## Computed maximum zone-centre phonon frequency without LO shift and Young's modulus of crystals of four elements

This table holds 10 crystals of four elements. Its columns give the maximum zone-centre phonon frequency without LO shift and Young's modulus. All values came from PET-MAD-S 1.6 calculations in UPET.

```
crystal	structure	max. phonon at Γ, no LO shift (cm⁻¹)	Young's modulus (GPa)
V3GeTe5Se	Fmm2	271	126.81
Zn2Cd3Se2S3	Cm	311	56.90
Zr2Hf2C3N	R-3m	648	377.85
Mg4PTe2Br	Pmm2	396	29.42
NbVBC	P3m1	691	429.00
Cs2AgAsBr6	P4/mmm	168	31.41
HfTi3Si2Ge2	Pm	436	201.52
ZrHf2Ti2N5	R3m	557	348.77
Sc2Nb2CN3	R-3m	676	337.10
HfNb2WN4	Pmm2	666	427.36
```

We saw a tendency in the table. Where the Young's modulus was higher, the maximum zone-centre phonon frequency without LO shift was mostly higher too. The tendency failed for V3GeTe5Se and Mg4PTe2Br. V3GeTe5Se had a higher Young's modulus (126.81 GPa against 29.42 GPa). But its maximum zone-centre phonon frequency without LO shift of 271 cm⁻¹ was lower than the 396 cm⁻¹ of Mg4PTe2Br. The 3 crystals that contain niobium had a mean maximum zone-centre phonon frequency without LO shift of 678 cm⁻¹. The others averaged 398 cm⁻¹. The maximum zone-centre phonon frequency without LO shift was highest for NbVBC (691 cm⁻¹) and lowest for Cs2AgAsBr6 (168 cm⁻¹).

The results did not tell us which crystals can be made. Some of them exist only on paper.